Each row is one of 11 lithium interstitials in crystals that contain oxygen, and the columns give the maximum gap near the Fermi level and maximum shift of a host atom. The numbers are calculated, using PBE as implemented in VASP 6.6.1.

| crystal | crystal structure | defect | max. gap near the Fermi level (eV) | max. shift of a host atom (Å) |
|---|---|---|---|---|
| BaNb2V2O11 | R-3m | Li interstitial, cell of 33 atoms | 2.040 | 0.1 |
| MgZn2O3 | P3m1 | Li interstitial, cell of 49 atoms | 1.137 | 0.1 |
| AuAsO4 | C2/c | Li interstitial, cell of 37 atoms | 1.701 | 0.3 |
| TiSiN2O | Cc | Li interstitial, cell of 31 atoms | 2.420 | 0.3 |
| Zn2Ga3InO8 | R-3m | Li interstitial, cell of 29 atoms | 1.700 | 0.3 |
| TiO2 | Pnma | Li interstitial, cell of 25 atoms | 2.958 | 0.3 |
| MgZnO2 | R-3m | Li interstitial, cell of 29 atoms | 2.362 | 0.3 |
| Sc3InO6 | R3 | Li interstitial, cell of 41 atoms | 3.067 | 0.4 |
| Li2NbSbO6 | R3 | Li interstitial, cell of 41 atoms | 2.617 | 0.5 |
| ZnAl4CdO8 | F-43m | Li interstitial, cell of 29 atoms | 2.924 | 1.0 |
| Li3PO4 | Pmn2_1 | Li interstitial, cell of 33 atoms | 5.750 | 1.5 |

The maximum shift of a host atom and the maximum gap near the Fermi level mostly go up together here. Where the maximum shift of a host atom is larger, the maximum gap near the Fermi level is usually larger too. One pair that breaks the pattern is the Li interstitial in Zn2Ga3InO8 and the Li interstitial in BaNb2V2O11. The maximum shift of a host atom of the Li interstitial in Zn2Ga3InO8 is 0.3 Å and that of the Li interstitial in BaNb2V2O11 is 0.1 Å, yet the maximum gap near the Fermi level of the Li interstitial in Zn2Ga3InO8, 1.700 eV, is smaller than the 2.040 eV of the Li interstitial in BaNb2V2O11. The Li interstitial in Li2NbSbO6 and the Li interstitial in TiO2 break the pattern too. The Li interstitial in Li2NbSbO6 has the larger maximum shift of a host atom of the two (0.5 Å against 0.3 Å), but its maximum gap near the Fermi level of 2.617 eV is smaller than the 2.958 eV of the Li interstitial in TiO2. The maximum gap near the Fermi level spans from 1.137 eV for the Li interstitial in MgZn2O3 up to 5.750 eV for the Li interstitial in Li3PO4.